For 9 crystals that contain aluminium, the maximum lasting d-shell moment, maximum instantaneous d-shell moment and Sommerfeld coefficient have been calculated with PBEsol+DMFT, using w2dynamics. The results are collected in the table below. Before the present calculations, r2SCAN had been used to relax the crystal structures. DMFT describes the paramagnet at 600 K. The mean atomic mass is given by the composition and is therefore independent of the calculations reported here.

| crystal | max. lasting moment of a d shell (μB) | max. instantaneous moment of a d shell (μB) | Sommerfeld coefficient γ (mJ/(K²·mol of atoms)) | mean atomic mass (u) |
|---|---|---|---|---|
| Zr2TiAl (P4/mmm) | 0.195 | 1.65 | 2.92 | 64.3 |
| TiAl5 (R32) | 0.362 | 1.70 | 2.09 | 30.5 |
| Al7Ni5Pt2 (P2/m) | 0.044 | 0.93 | 0.96 | 62.3 |
| Ti4AlSiN2 (P-6m2) | 0.081 | 1.56 | 1.29 | 34.3 |
| AlFe5Si4 (P4/mmm) | 0.120 | 1.56 | 0.81 | 41.9 |
| TiAl5Co (P4/mmm) | 0.150 | 1.66 | 1.02 | 34.5 |
| TiTaAlW (P4mm) | 0.083 | 1.61 | 1.57 | 109.9 |
| AlNi5As (P4/mmm) | 0.018 | 0.99 | 0.46 | 56.5 |
| AlCoGe (P4_2/mmc) | 0.106 | 1.31 | 1.88 | 52.8 |

The Sommerfeld coefficient ranges from 0.46 mJ/(K²·mol of atoms) for AlNi5As to 2.92 mJ/(K²·mol of atoms) for Zr2TiAl. On the whole, Sommerfeld coefficient and maximum lasting d-shell moment move in the same direction across the table, although individual crystals depart from this. Ti4AlSiN2 and AlFe5Si4 form an exception: the larger Sommerfeld coefficient belongs to Ti4AlSiN2 (1.29 mJ/(K²·mol of atoms), compared with 0.81 mJ/(K²·mol of atoms)), whereas its maximum lasting d-shell moment (0.081 μB) is smaller than that of AlFe5Si4 (0.120 μB). Another exception concerns TiTaAlW and TiAl5Co. With a Sommerfeld coefficient of 1.57 mJ/(K²·mol of atoms), TiTaAlW exceeds TiAl5Co (1.02 mJ/(K²·mol of atoms)) in this respect, but its maximum lasting d-shell moment (0.083 μB) is smaller than that of TiAl5Co (0.150 μB). For the 5 entries that contain titanium, the mean Sommerfeld coefficient amounts to 1.78 mJ/(K²·mol of atoms), as against 1.03 mJ/(K²·mol of atoms) for the remainder.